## Table of bulk modulus and lattice parameter a for crystals with the fcc structure

For 9 crystals with the fcc structure, the bulk modulus and lattice parameter a given below were calculated with PET-MAD-S 1.6 using UPET 0.3.1.

```
crystal	bulk modulus (GPa)	a (Å)
Re	296.09	3.892
Ir	273.43	3.853
Al	83.44	3.994
Fe	246.75	3.399
Zr	72.50	4.555
Rh	238.30	3.803
Au	117.95	4.146
Ti	85.98	4.139
Pd	174.19	3.905
```

Of the crystals listed, Re has the highest bulk modulus (296.09 GPa) and Zr the lowest bulk modulus (72.50 GPa). In most cases the bulk modulus is lower where the lattice parameter a is larger. Re departs from this: its lattice parameter a is larger than that of Fe (3.892 Å against 3.399 Å), yet its bulk modulus is higher (296.09 GPa against 246.75 GPa).